Films with (11-20) faces and their calculated mean nearest-neighbour distance and surface energy

The table below lists the mean nearest-neighbour distance and surface energy of 10 films with (11-20) faces, calculated at the PET-MAD-S 1.6 level with UPET 0.3.1.

| crystal | crystal structure | film | mean nearest-neighbour distance (Å) | surface energy (J/m²) |
|---|---|---|---|---|
| MgTe(11-20) | NiAs type | 8.4 Å | 2.87 | 0.22 |
| AlInSbN(11-20) | R3m | 3.8 Å | 2.07 | 0.26 |
| MgZn4S5(11-20) | R3m | 3.8 Å | 2.25 | 0.45 |
| AlGaInSb3(11-20) | P3m1 | 4.4 Å | 2.65 | 0.46 |
| Ga3Sb2As(11-20) | P3m1 | 4.3 Å | 2.52 | 0.47 |
| ZnSiN2(11-20) | P3m1 | 9.2 Å | 1.76 | 1.16 |
| AlCu(11-20) | WC type | 5.6 Å | 2.47 | 1.34 |
| NbGaC2(11-20) | P-3m1 | 8.8 Å | 2.02 | 1.86 |
| Hf(11-20) | hcp | 6.4 Å | 3.05 | 2.12 |
| TaNbN2(11-20) | P-6m2 | 8.9 Å | 2.13 | 2.55 |

The surface energy is highest for TaNbN2(11-20) (2.55 J/m²) and lowest for MgTe(11-20) (0.22 J/m²). In this set of crystals, knowing the surface energy gives little indication of the mean nearest-neighbour distance. For the 3 crystals that contain antimony, the mean surface energy amounts to 0.40 J/m², whereas the other crystals have a mean of 1.39 J/m².